### Calculated maximum shift of a host atom and outward shift of the neighbours of point defects in crystals that contain silicon

The table lists the maximum shift of a host atom and outward shift of the neighbours of 8 point defects in crystals that contain silicon. All values were calculated with MACE-MPA-0 in MACE 0.3.16.

```
crystal,crystal structure,defect,max. shift of a host atom (Å),mean outward shift of neighbours (Å)
Si2Ge,I-4m2,"Ge-on-Si antisite (next to 4 Si), cell of 30 atoms",0.03,0.03
BeSiP2,R3m,"Be vacancy, cell of 51 atoms",0.15,-0.07
Si2GeSn3N8,Pm,"Ge-on-Sn antisite (site 3 of 3), cell of 28 atoms",0.19,-0.16
CaSi2,R-3m,"Si vacancy, −1.2% biaxial strain in the (0001) plane, cell of 47 atoms",0.18,-0.18
SiGeO4,P1,"O vacancy (site 2 of 8), cell of 23 atoms",0.54,-0.19
Si9Ge,Imm2,"Si vacancy (site 5 of 5), cell of 29 atoms",0.37,-0.29
Si3Ge2,C2/m,"Ge vacancy (next to 3 Ge and 1 Si), cell of 29 atoms",0.40,-0.33
Si,Ia-3,"Si vacancy, cell of 31 atoms",1.13,-0.37
```

The Ge-on-Si antisite in Si2Ge has the largest outward shift of the neighbours in the table, at 0.03 Å. The Si vacancy in Si has the smallest, at -0.37 Å. As a rule, a larger outward shift of the neighbours goes with a smaller maximum shift of a host atom in this table. The Ge-on-Sn antisite in Si2GeSn3N8 and the Si vacancy in CaSi2 go against this tendency. The outward shift of the neighbours of the Ge-on-Sn antisite in Si2GeSn3N8 is larger, at -0.16 Å against -0.18 Å. Yet its maximum shift of a host atom is larger, at 0.19 Å against 0.18 Å.